We calculated the change in volume per atom and distance to the site's neighbours of 14 point defects in crystals that contain selenium with PET-MAD-S 1.6, using UPET 0.3.1, and collected the results in the table below.

```
crystal	crystal structure	defect	change in volume (%)	mean distance to neighbours (Å)
Nb4GaSe8	F-43m	12.5% Te	2.00	2.722
GaAgSe2	I-42d	25% Cd	1.96	2.684
Cu2ZnSnSe4	I-4	Au-doped, cell of 40 atoms	1.09	2.586
Mg4CdTe4Se	R-3m	6.25% Sb	1.09	3.045
Zn6SeS5	P3m1	5% Cl	0.91	2.559
SnPbTeSe	R3m	14.3% Cl	0.88	3.227
Cd2SeS	R-3m	14.3% Br	0.45	2.961
SnSe	rock salt	6.25% Sb	0.21	3.035
Cd6Te2SeS3	P3m1	In-doped, cell of 36 atoms	0.09	2.631
PbSe	rock salt	As-doped, cell of 32 atoms	-0.33	3.012
Cu2SeBr	R3m	14.3% Cl	-1.04	2.385
InCuSe2	I-42d	Al-doped, cell of 32 atoms	-1.58	2.429
CuSe2	Pa-3	12.5% S	-1.95	2.424
GeSn2Te2Se	P3m1	25% In	-2.61	3.124
```

The largest change in volume per atom in the table belongs to Nb4GaSe8 with 12.5% Te (2.00 %), and the smallest to GeSn2Te2Se with 25% In (-2.61 %). For this set of crystals, knowing the distance to the site's neighbours tells us little about the change in volume per atom.